Crystals that contain cobalt: shear modulus and minimum optical phonon frequency

Listed below are 14 crystals that contain cobalt together with their shear modulus and minimum optical phonon frequency. All values were obtained from PET-OMat-S calculations performed in UPET 0.3.1.

```json
[
  {"crystal": "AlCoAg", "structure": "P3m1", "shear modulus (GPa)": 40.3, "min. optical phonon at Γ (cm⁻¹)": 79.29},
  {"crystal": "AlCo2Pt", "structure": "Pmmm", "shear modulus (GPa)": 73.2, "min. optical phonon at Γ (cm⁻¹)": 119.58},
  {"crystal": "CaCoNiAs2", "structure": "I-4m2", "shear modulus (GPa)": 40.9, "min. optical phonon at Γ (cm⁻¹)": 84.67},
  {"crystal": "Co2WMoO8", "structure": "P2", "shear modulus (GPa)": 58.2, "min. optical phonon at Γ (cm⁻¹)": 109.94},
  {"crystal": "Co2Ni5", "structure": "Immm", "shear modulus (GPa)": 96.3, "min. optical phonon at Γ (cm⁻¹)": 92.38},
  {"crystal": "MnCo8Ni", "structure": "P3m1", "shear modulus (GPa)": 98.0, "min. optical phonon at Γ (cm⁻¹)": 48.19},
  {"crystal": "La2MnCoO6", "structure": "R-3", "shear modulus (GPa)": 61.0, "min. optical phonon at Γ (cm⁻¹)": 56.91},
  {"crystal": "CoNi2WSi8", "structure": "P4mm", "shear modulus (GPa)": 73.2, "min. optical phonon at Γ (cm⁻¹)": 94.44},
  {"crystal": "Co3Ni3Pt", "structure": "R3m", "shear modulus (GPa)": 96.1, "min. optical phonon at Γ (cm⁻¹)": 51.10},
  {"crystal": "Zr2Co2SbAs", "structure": "R3m", "shear modulus (GPa)": 79.2, "min. optical phonon at Γ (cm⁻¹)": 126.97},
  {"crystal": "Co3AuSn4", "structure": "C2/m", "shear modulus (GPa)": 36.0, "min. optical phonon at Γ (cm⁻¹)": 63.82},
  {"crystal": "Co2AuSn", "structure": "P4/mmm", "shear modulus (GPa)": 61.5, "min. optical phonon at Γ (cm⁻¹)": 86.66},
  {"crystal": "V2Co3PtSi2", "structure": "Pm", "shear modulus (GPa)": 50.7, "min. optical phonon at Γ (cm⁻¹)": 72.33},
  {"crystal": "Co3Ni3Ru2", "structure": "P-4m2", "shear modulus (GPa)": 93.3, "min. optical phonon at Γ (cm⁻¹)": 133.76}
]
```

Of the crystals listed, MnCo8Ni has the highest shear modulus (98.0 GPa) and Co3AuSn4 the lowest (36.0 GPa). Within the present data, the shear modulus gives little indication of the minimum optical phonon frequency. For the 6 crystals that contain nickel, the shear modulus averages 83.0 GPa. The other crystals average 57.5 GPa. Co2Ni5 and Co3Ni3Pt have nearly the same shear modulus (96.3 GPa and 96.1 GPa) but clearly different values of the minimum optical phonon frequency (92.38 cm⁻¹ and 51.10 cm⁻¹).

Calculations of this kind do not show whether all of these crystals can be made. Some of them exist only on paper.